Calculated band gap, ionisation energy and electron affinity for single layers

For this comparison I took 15 single layers and calculated their band gap, ionisation energy and electron affinity with vdW-DF-cx, using Quantum ESPRESSO. All structures were first relaxed with PBE, and the calculations start from those.

```
crystal	band gap (eV)	ionisation energy (eV)	electron affinity (eV)
Hf2SeS3	1.0	6.15	5.200
GeTe	0.9	4.38	3.515
Ge2TeSe	1.0	4.50	3.509
GeSe	1.2	4.69	3.524
Hf2Se3S	0.7	5.82	5.145
Ge4TeSe3	1.0	4.54	3.507
HfSeS	0.7	5.92	5.230
Y2Te3	1.2	5.91	4.712
HfSe2	0.7	5.70	5.045
Ge4Te3Se	0.9	4.44	3.518
Y2S3	2.6	7.21	4.663
BiSbTe2Se	0.7	5.32	4.609
HfS2	1.3	6.51	5.191
Y2Se3	2.1	6.76	4.673
ScSbTe2Se	1.0	5.32	4.356
```

The largest electron affinity in the table belongs to HfSeS, at 5.230 eV, and the smallest to Ge4TeSe3, at 3.507 eV. Crystals with a higher ionisation energy mostly turn out to have a larger electron affinity as well. Y2S3 and Hf2Se3S break the pattern. With 7.21 eV, Y2S3 has the higher ionisation energy (against 5.82 eV for Hf2Se3S), while its electron affinity of 4.663 eV is smaller than the 5.145 eV of Hf2Se3S. Averaging the electron affinity gives 3.515 eV for the 5 crystals that contain germanium and 4.882 eV for all the others.